Computed transverse speed of sound and shear modulus for a set of crystals that contain selenium

Using UPET at the PET-OMat-S level, we have calculated the transverse speed of sound and shear modulus of 13 crystals that contain selenium. The results are collected in the table below. The mean atomic mass requires no calculation, as it is fixed by the chemical formula.

| crystal | transverse speed of sound (km/s) | shear modulus (GPa) | mean atomic mass (u) |
|---|---|---|---|
| Cs5AgSe3 (P-62m) | 0.72 | 2.00 | 112.1 |
| NbBiSe4 (Cm) | 1.00 | 5.89 | 103.0 |
| HgSe (P3_221) | 1.03 | 8.48 | 139.8 |
| Hg4Te2SeS (C2/m) | 1.26 | 14.78 | 146.1 |
| In4TeSeS4 (P1) | 1.71 | 15.32 | 79.4 |
| Cd3Hg2Se3S2 (R3m) | 1.60 | 15.35 | 103.9 |
| Mg5Se4S (R3m) | 2.29 | 15.66 | 46.9 |
| ZnCuAgSnSe4 (C2) | 1.85 | 18.62 | 83.9 |
| CdCuAgSiSe4 (I-4) | 1.94 | 19.81 | 78.5 |
| Al2TeSe4 (I4/m) | 2.21 | 20.18 | 71.1 |
| ZnCdCu4Ge2Se8 (Amm2) | 2.12 | 24.40 | 75.6 |
| Pb4SeS3 (Pm-3m) | 1.82 | 24.87 | 125.5 |
| BeCu2GeTe3Se (P1) | 2.17 | 26.57 | 83.8 |

Of the crystals considered, BeCu2GeTe3Se has the highest shear modulus, at 26.57 GPa, whereas Cs5AgSe3 has the lowest, at 2.00 GPa. A higher transverse speed of sound is, for the most part, accompanied by a higher shear modulus. Mg5Se4S and Pb4SeS3 run counter to this tendency. The transverse speed of sound of Mg5Se4S (2.29 km/s) exceeds that of Pb4SeS3 (1.82 km/s), whereas the shear modulus of Mg5Se4S (15.66 GPa) is lower than that of Pb4SeS3 (24.87 GPa). Averaged over the 4 crystals that contain copper, the shear modulus is 22.35 GPa. For the other crystals the mean is 13.61 GPa.